### Computed density and volume per atom for crystals of space group Pm-3m

This table contains density and volume per atom of 12 crystals of space group Pm-3m, computed at the optB88-vdW level with VASP 6.6.1. The mean atomic mass is not a calculated result. It follows directly from the chemical formula.

| crystal | mean atomic mass (u) | density (g/cm³) | volume per atom (Å³) |
|---|---|---|---|
| Lu3TlC | 148.26 | 11.4 | 21.540 |
| Y3TlC | 96.62 | 6.8 | 23.514 |
| Sn | 118.71 | 6.7 | 29.443 |
| Sb | 121.76 | 6.6 | 30.409 |
| Sc3TlC | 70.25 | 6.3 | 18.638 |
| Y3InC | 78.71 | 5.5 | 23.574 |
| Ba3GaO | 99.54 | 5.2 | 31.640 |
| Ca3PbO | 68.69 | 5.1 | 22.546 |
| Sr3GaO | 69.72 | 4.3 | 26.766 |
| Ca3GaO | 41.19 | 3.2 | 21.555 |
| Na3LiCl4 | 27.21 | 2.2 | 20.746 |
| NaLi3Cl4 | 23.20 | 2.1 | 18.185 |

Crystals with a higher mean atomic mass mostly have a higher density as well. One exception is given by Sb and Y3TlC, with values of mean atomic mass of 121.76 u and 96.62 u and values of density of 6.6 g/cm³ and 6.8 g/cm³. Here the crystal with the higher mean atomic mass, Sb, has the lower density. Among the listed crystals, 3 contain thallium. Their mean density is 8.2 g/cm³, compared with 4.5 g/cm³ for the rest. The highest density in the table is found for Lu3TlC (11.4 g/cm³), the lowest for NaLi3Cl4 (2.1 g/cm³).